I've put the maximum zone-centre phonon frequency without LO shift, density and mean nearest-neighbour distance of 15 crystals of two elements into the table below. The figures come from RPBE calculations run in GPAW. The mean atomic mass follows from the formula alone and needs no calculation of this kind.

\begin{tabular}{lrrrrr}
\hline
crystal & structure & max. phonon at Γ, no LO shift (cm⁻¹) & mean atomic mass (u) & density (g/cm³) & mean nearest-neighbour distance (Å) \\
\hline
YBi & rock salt & 131.8 & 148.9 & 7.6 & 3.1943 \\
BeNi & CsCl type & 471.9 & 33.9 & 6.1 & 2.2830 \\
HfC & rock salt & 424.4 & 95.3 & 12.3 & 2.3417 \\
AgRe & CsCl type & 188.2 & 147.0 & 15.2 & 2.7546 \\
GaNi & CsCl type & 191.0 & 64.2 & 8.3 & 2.5505 \\
AgMo & CsCl type & 165.4 & 101.9 & 9.9 & 2.8066 \\
NbC & rock salt & 511.3 & 52.5 & 7.7 & 2.2487 \\
GaCo & CsCl type & 221.2 & 64.3 & 8.6 & 2.5233 \\
YAs & rock salt & 169.7 & 81.9 & 5.4 & 2.9350 \\
SiC & zinc blende & 766.5 & 20.0 & 3.1 & 1.9090 \\
TiGe & zinc blende & 236.6 & 60.2 & 3.9 & 2.5558 \\
HfRu & CsCl type & 158.6 & 139.8 & 13.3 & 2.8296 \\
InN & wurtzite & 529.5 & 64.4 & 6.5 & 2.1975 \\
GaSb & zinc blende & 205.8 & 95.7 & 5.1 & 2.7182 \\
InN & zinc blende & 423.3 & 64.4 & 6.5 & 2.1999 \\
\hline
\end{tabular}

There is a general tendency for the maximum zone-centre phonon frequency without LO shift to be lower where the mean nearest-neighbour distance is larger. The trend breaks down for BeNi and InN (zinc blende). Although BeNi has the larger mean nearest-neighbour distance of the two (2.2830 Å and 2.1999 Å), its maximum zone-centre phonon frequency without LO shift is higher than that of InN (zinc blende) (471.9 cm⁻¹ and 423.3 cm⁻¹). The mean nearest-neighbour distance ranges from 1.9090 Å for SiC up to 3.1943 Å for YBi. With RPBE, volumes usually come out slightly too large, so the densities are slightly underestimated.